Here we have 6 crystals that contain silicon. Their effective electron mass and band gap were computed with MGGAC, using VASP. For the structures, we relied on a prior relaxation with HSE06. The mean atomic mass simply comes from the formula and is not an output of the calculations.

| crystal | structure | electron mass (mₑ) | band gap (eV) | mean atomic mass (u) |
|---|---|---|---|---|
| CdAg2SiSe2S2 | C2 | 0.22 | 1.61 | 72.3 |
| Cd4SiGeO8 | P2/m | 0.22 | 1.71 | 48.5 |
| Zn4SiGeO8 | I-4 | 0.32 | 3.15 | 35.0 |
| Si5SnN8 | Pm | 0.55 | 4.04 | 26.5 |
| LaYSi2O7 | C2/c | 0.62 | 5.53 | 36.0 |
| LaYSi2O7 | C2/m | 0.65 | 5.60 | 36.0 |

There is a clear tendency in the table for a larger effective electron mass to come with a larger band gap.